Films that contain aluminium: surface energy and mean nearest-neighbour distance

For 13 films that contain aluminium, the surface energy and mean nearest-neighbour distance were calculated with MEAM, using LAMMPS. The results are gathered in the table below.

<table>
<tr><th>crystal</th><th>crystal structure</th><th>film</th><th>surface energy (J/m²)</th><th>mean nearest-neighbour distance (Å)</th></tr>
<tr><td>Al6Co(010)</td><td>Immm</td><td>3.8 Å</td><td>0.865</td><td>2.493</td></tr>
<tr><td>MgAl7(11-20)</td><td>R-3m</td><td>7.2 Å</td><td>0.814</td><td>2.774</td></tr>
<tr><td>Al4Ni(110)</td><td>I4/m</td><td>8.6 Å</td><td>1.251</td><td>2.487</td></tr>
<tr><td>TiAlNi2(110)</td><td>Heusler</td><td>4.1 Å</td><td>1.927</td><td>2.500</td></tr>
<tr><td>TiAl3(100)</td><td>I4/mmm</td><td>9.6 Å</td><td>1.505</td><td>2.829</td></tr>
<tr><td>MgAl4(10-11)</td><td>R-3m</td><td>10.1 Å</td><td>0.792</td><td>2.815</td></tr>
<tr><td>Al3Ni2(10-10)</td><td>P-3m1</td><td>10.5 Å</td><td>1.664</td><td>2.440</td></tr>
<tr><td>AlN(10-10)</td><td>wurtzite</td><td>16.2 Å</td><td>1.613</td><td>1.885</td></tr>
<tr><td>MgAl(001)</td><td>Fd-3m</td><td>8.5 Å</td><td>0.712</td><td>2.899</td></tr>
<tr><td>Al3Co(111)</td><td>Cu3Au type</td><td>6.5 Å</td><td>1.150</td><td>2.595</td></tr>
<tr><td>Al3CoNi2(10-10)</td><td>P-3m1</td><td>7.0 Å</td><td>1.625</td><td>2.381</td></tr>
<tr><td>MgAl5(010)</td><td>C2/m</td><td>8.8 Å</td><td>0.797</td><td>2.786</td></tr>
<tr><td>Al2CoNi(100)</td><td>Pmma</td><td>6.1 Å</td><td>1.690</td><td>2.416</td></tr>
</table>

Of all the crystals listed, TiAlNi2(110) has the highest surface energy, at 1.927 J/m². The lowest surface energy belongs to MgAl(001), at 0.712 J/m². Crystals with a larger mean nearest-neighbour distance tend to have a lower surface energy. TiAlNi2(110) and AlN(10-10) are one example that goes against this tendency. TiAlNi2(110) has the larger mean nearest-neighbour distance (2.500 Å against 1.885 Å), but its surface energy is higher: 1.927 J/m² against 1.613 J/m². The mean surface energy is 0.779 J/m² for the 4 crystals that contain magnesium, and 1.477 J/m² for those that do not. TiAl3(100) and MgAl4(10-11) have nearly the same mean nearest-neighbour distance (2.829 Å and 2.815 Å), but clearly different surface energies: 1.505 J/m² and 0.792 J/m².